### A comparison of elastic constant C11, entropy at 298 K and Debye temperature in crystals that contain scandium

For each of 16 crystals that contain scandium, the elastic constant C11, entropy at 298 K and Debye temperature given in the table were obtained from PET-OMAD-S calculations carried out with UPET.

```
crystal       structure  C11 (GPa)  entropy at 298 K (J/(K·mol of atoms))  elastic Debye temperature (K)
ScPtSb     half-Heusler     166.26                                     35                          284.3
ScAuGe     half-Heusler     138.71                                     36                          260.3
ScIn3N4           Pm-3m     300.21                                     22                          542.5
ScAlCu2         Heusler     142.03                                     32                          384.1
Sc3PbB            Pm-3m     191.12                                     30                          410.7
ScCu          CsCl type     126.01                                     37                          357.0
ScCo2Si2         I4/mmm     261.76                                     22                          579.9
ScInNi2         Heusler     165.69                                     34                          346.6
ScN           rock salt     404.17                                     15                          891.4
ScAs          rock salt     205.34                                     30                          390.7
ScIn3        Cu3Au type      95.53                                     42                          225.9
ScGaIn2N4          R-3m     327.13                                     22                          533.2
ScGaPd2         Heusler     150.34                                     39                          238.3
YScIn2N4           R-3m     331.05                                     22                          512.1
ScP           rock salt     239.33                                     23                          522.7
ScAlGaN3           P3m1     453.84                                     16                          802.7
```

The data suggest an inverse tendency: where the elastic constant C11 is higher, the entropy at 298 K is usually lower. ScPtSb and ScAlCu2 go against this tendency. ScPtSb has the higher elastic constant C11 of the two (166.26 GPa against 142.03 GPa). Yet its entropy at 298 K is higher: 35 J/(K·mol of atoms) against 32 J/(K·mol of atoms). ScGaPd2 and ScAuGe likewise do not follow the tendency. ScGaPd2 shows the higher elastic constant C11, 150.34 GPa compared with 138.71 GPa for ScAuGe, but its entropy at 298 K, 39 J/(K·mol of atoms), is higher than the 36 J/(K·mol of atoms) of ScAuGe. Crystals that contain nitrogen, 5 in number, show a mean elastic constant C11 of 363.28 GPa, while the others show 171.10 GPa. In the sequence ScN 404.17 GPa, ScP 239.33 GPa, ScAs 205.34 GPa, only one element changes, descending one group of the periodic table, and each step lowers the elastic constant C11.